Below are the mean nearest-neighbour distance and surface energy of 12 films with (001) faces. The values come from PET-OMAD-S calculations done in UPET, not from measurement.

```
crystal        crystal structure    film  mean nearest-neighbour distance (Å)  surface energy (J/m²)
KCl(001)               rock salt  12.5 Å                               3.0994                    0.1
Na(001)                    Pm-3n  14.1 Å                               3.3998                    0.2
Y5AuTe4(001)                I4/m   6.1 Å                               2.9281                    0.5
PtSn4(001)                  Ccce   6.5 Å                               2.6363                    0.8
GaAu(001)                   Pnma   6.3 Å                               2.5828                    0.9
NiSi(001)                  P2_13   6.7 Å                               2.3059                    1.0
Ag(001)                      fcc  18.2 Å                               2.8509                    1.2
MgAg2(001)                  Immm  13.3 Å                               2.8237                    1.3
AlAu2(001)                I4/mmm   4.4 Å                               2.7282                    1.3
TiSi2(001)                  Fddd  10.6 Å                               2.4926                    2.1
TiTa2Si6(001)               C222  19.7 Å                               2.5414                    2.4
TiRuSi(001)                 Pnma  14.5 Å                               2.4318                    2.4
```

The largest mean nearest-neighbour distance belongs to Na(001), at 3.3998 Å. The smallest belongs to NiSi(001), at 2.3059 Å. As a rule, the mean nearest-neighbour distance tends to be smaller where the surface energy is higher.

Against the tendency, the mean nearest-neighbour distance of Ag(001) is larger than that of PtSn4(001) (2.8509 Å against 2.6363 Å), even though Ag(001) has the higher surface energy (1.2 J/m² against 0.8 J/m²). The tendency also fails for MgAg2(001) and GaAu(001). Although the surface energy of MgAg2(001) (1.3 J/m²) is higher than that of GaAu(001) (0.9 J/m²), the mean nearest-neighbour distance of MgAg2(001) (2.8237 Å) is larger than that of GaAu(001) (2.5828 Å).